**Calculated formation energy, mean nearest-neighbour distance, density and minimum direct gap for crystals that contain silicon**

This page collects calculated values of formation energy, mean nearest-neighbour distance, density and minimum direct gap for 13 crystals that contain silicon. All calculations were carried out in VASP with r2SCAN.

```json
[
  {"crystal": "Si3Sn (P-4m2)", "formation energy (eV/atom)": 0.1272, "mean nearest-neighbour distance (Å)": 2.4402, "density (g/cm³)": 3.6, "minimum direct gap (eV)": 0.7},
  {"crystal": "Si5Ge11 (P3m1)", "formation energy (eV/atom)": 0.0289, "mean nearest-neighbour distance (Å)": 2.4129, "density (g/cm³)": 4.5, "minimum direct gap (eV)": 0.4},
  {"crystal": "Si5Ge3 (P3m1)", "formation energy (eV/atom)": 0.0265, "mean nearest-neighbour distance (Å)": 2.3771, "density (g/cm³)": 3.5, "minimum direct gap (eV)": 0.9},
  {"crystal": "HfPtSi (half-Heusler)", "formation energy (eV/atom)": -1.1331, "mean nearest-neighbour distance (Å)": 2.6251, "density (g/cm³)": 12.0, "minimum direct gap (eV)": 2.5},
  {"crystal": "SiBi12O20 (I23)", "formation energy (eV/atom)": -1.5000, "mean nearest-neighbour distance (Å)": 2.0357, "density (g/cm³)": 9.1, "minimum direct gap (eV)": 3.2},
  {"crystal": "MgSiO3 (R-3c)", "formation energy (eV/atom)": -2.8048, "mean nearest-neighbour distance (Å)": 1.6821, "density (g/cm³)": 3.2, "minimum direct gap (eV)": 4.7},
  {"crystal": "SiGeSn2 (P-4m2)", "formation energy (eV/atom)": 0.0932, "mean nearest-neighbour distance (Å)": 2.6202, "density (g/cm³)": 5.0, "minimum direct gap (eV)": 0.3},
  {"crystal": "SiSn3O8 (P2/m)", "formation energy (eV/atom)": -2.0549, "mean nearest-neighbour distance (Å)": 1.9392, "density (g/cm³)": 6.4, "minimum direct gap (eV)": 2.2},
  {"crystal": "Li8SiSnO8 (Amm2)", "formation energy (eV/atom)": -2.3245, "mean nearest-neighbour distance (Å)": 1.8405, "density (g/cm³)": 3.2, "minimum direct gap (eV)": 4.1},
  {"crystal": "Zr2SiGeO8 (I-4m2)", "formation energy (eV/atom)": -3.1414, "mean nearest-neighbour distance (Å)": 1.7600, "density (g/cm³)": 5.0, "minimum direct gap (eV)": 5.4},
  {"crystal": "In4SiO8 (C2/m)", "formation energy (eV/atom)": -1.9210, "mean nearest-neighbour distance (Å)": 1.9652, "density (g/cm³)": 6.0, "minimum direct gap (eV)": 1.9},
  {"crystal": "La3SiI5 (P-1)", "formation energy (eV/atom)": -1.6499, "mean nearest-neighbour distance (Å)": 3.0159, "density (g/cm³)": 4.7, "minimum direct gap (eV)": 0.5},
  {"crystal": "LuNbSiGeO8 (I-4m2)", "formation energy (eV/atom)": -2.8839, "mean nearest-neighbour distance (Å)": 1.7589, "density (g/cm³)": 6.1, "minimum direct gap (eV)": 3.5}
]
```

Crystals with a larger mean nearest-neighbour distance tend to have a higher formation energy as well, although the trend is not without exceptions. La3SiI5 and Si5Ge11 run counter to this tendency. La3SiI5 has the larger mean nearest-neighbour distance of the two, 3.0159 Å against 2.4129 Å, but a lower formation energy, -1.6499 eV/atom against 0.0289 eV/atom. The mean nearest-neighbour distance is largest for La3SiI5 and smallest for MgSiO3, with values of 3.0159 Å and 1.6821 Å respectively.